# Table of volume per atom and minimum optical phonon frequency for crystals that contain gallium

For 10 crystals that contain gallium, volume per atom and minimum optical phonon frequency as calculated with PET-OMAD-S+D3(BJ) using UPET.

```
crystal               volume per atom (Å³)  min. optical phonon at Γ (cm⁻¹)
GaCuO2 (P6_3/mmc)                   10.687                            44.69
Al2GaB3N6 (Amm2)                    10.889                          -278.64
GaB3P2N2 (Pmm2)                     12.657                          -136.57
Sc2GaInN4 (P-42m)                   13.490                           136.02
AlGa3B4Sb4N4 (P-6m2)                16.009                          -282.39
GaCuSe2 (I-42d)                     20.776                            54.88
AlGa3BiAs3 (Amm2)                   23.971                            24.42
GaInSbP (P3m1)                      25.985                            40.22
GaIn4Sb2As3 (Cm)                    28.377                            35.87
ScGaSb2 (P3m1)                      30.191                           -25.30
```

Minimum optical phonon frequency and volume per atom show no clear relation in this table. Of all entries, Sc2GaInN4 has the highest minimum optical phonon frequency and AlGa3B4Sb4N4 the lowest minimum optical phonon frequency, with 136.02 cm⁻¹ and -282.39 cm⁻¹. Averaged over the 3 crystals that contain boron, minimum optical phonon frequency is -232.53 cm⁻¹. The remaining crystals average 44.40 cm⁻¹. Phonon frequencies listed as negative are imaginary. Where they occur, the structure is not stable in this form. Not all crystals listed here are necessarily possible to make. Some exist only on paper, and calculations like these do not settle the question.